Calculated density, mean nearest-neighbour distance and formation energy of crystals of space group Cm that contain tin

The following density, mean nearest-neighbour distance and formation energy of 19 crystals of space group Cm that contain tin come from calculations I ran in VASP with PBE. The mean atomic mass needs no calculation. I derived it from the formula of each crystal.

| crystal | density (g/cm³) | mean atomic mass (u) | mean nearest-neighbour distance (Å) | formation energy (eV/atom) |
|---|---|---|---|---|
| GeSnO3 | 5.27 | 48 | 1.91 | -1.3520 |
| In2GeSnO7 | 5.60 | 48 | 1.91 | -1.5623 |
| Si4SnC5 | 4.20 | 29 | 1.91 | -0.0075 |
| SiGeSnN4 | 6.08 | 39 | 1.95 | -0.1179 |
| Si7Sn2C3 | 4.07 | 39 | 2.05 | 0.4328 |
| ZnSn2PbO6 | 5.95 | 61 | 2.06 | -1.4393 |
| SrCaSnPbO6 | 6.42 | 55 | 2.17 | -1.9599 |
| Si4Ge4SnC | 4.38 | 53 | 2.25 | 0.1982 |
| Ba2Sn2N3F3 | 5.85 | 61 | 2.28 | -1.1961 |
| Si8GeSn6C | 4.35 | 64 | 2.36 | 0.3069 |
| Si10GeSn | 3.00 | 39 | 2.38 | 0.0554 |
| Si9Sn | 2.84 | 37 | 2.38 | 0.0531 |
| Si3Ge4Sn | 4.32 | 62 | 2.45 | 0.0780 |
| SiGe3Sn2 | 4.94 | 81 | 2.51 | 0.0562 |
| Ni3Sn3Bi | 9.17 | 106 | 2.63 | -0.1575 |
| Sn4TeSeS6 | 4.62 | 73 | 2.64 | -0.3037 |
| Si2GeSn5 | 4.91 | 90 | 2.67 | 0.1070 |
| Mg3Sn2PbSe3S3 | 5.03 | 71 | 2.76 | -0.8385 |
| TiReSnTe6 | 6.69 | 124 | 2.77 | -0.2250 |

On the whole, the formation energy falls as the density rises, though not for every pair. The tendency does not hold for Ni3Sn3Bi and In2GeSnO7. Although Ni3Sn3Bi has the higher density, 9.17 g/cm³ compared with 5.60 g/cm³, its formation energy of -0.1575 eV/atom is higher than the -1.5623 eV/atom of In2GeSnO7. The 4 crystals that contain oxygen have a mean formation energy of -1.5784 eV/atom, against -0.1039 eV/atom for the others. The formation energy is highest for Si7Sn2C3 and lowest for SrCaSnPbO6. Volumes from PBE are usually slightly larger than measured ones, which makes the densities slightly too low.